Calculated with CHGNet 0.3.0 in the chgnet package: elastic constant C33, mean nearest-neighbour distance and minimum optical phonon frequency for 9 crystals of space group P-3m1.

| crystal | C33 (GPa) | mean nearest-neighbour distance (Å) | min. optical phonon at Γ (cm⁻¹) |
|---|---|---|---|
| W2MoO9 | 254.9 | 1.93 | −202.3 |
| Sr2MnSnO6 | 160.0 | 2.11 | −148.5 |
| Sr2MnPbO6 | 136.3 | 2.11 | −94.4 |
| Sr2MnSiO6 | 278.3 | 2.01 | −75.6 |
| Sr2MnGeO6 | 229.7 | 2.09 | 36.9 |
| La2O3 | 133.8 | 2.44 | 66.0 |
| Gd2O3 | 168.6 | 2.33 | 90.9 |
| MnNi2O3 | 153.9 | 2.15 | 99.9 |
| Li2SnO2 | 141.6 | 2.10 | 122.3 |

- A larger mean nearest-neighbour distance generally goes with a lower elastic constant C33 here, though not in every case.
- Gd2O3 and Li2SnO2 go against this: Gd2O3 has the larger mean nearest-neighbour distance (2.33 Å against 2.10 Å) but the higher elastic constant C33 (168.6 GPa against 141.6 GPa).
- The elastic constant C33 of Sr2MnSiO6, 278.3 GPa, is the highest in the table. That of La2O3, 133.8 GPa, is the lowest.

Where the table lists a negative frequency, the mode is imaginary, and the structure is not stable in this form.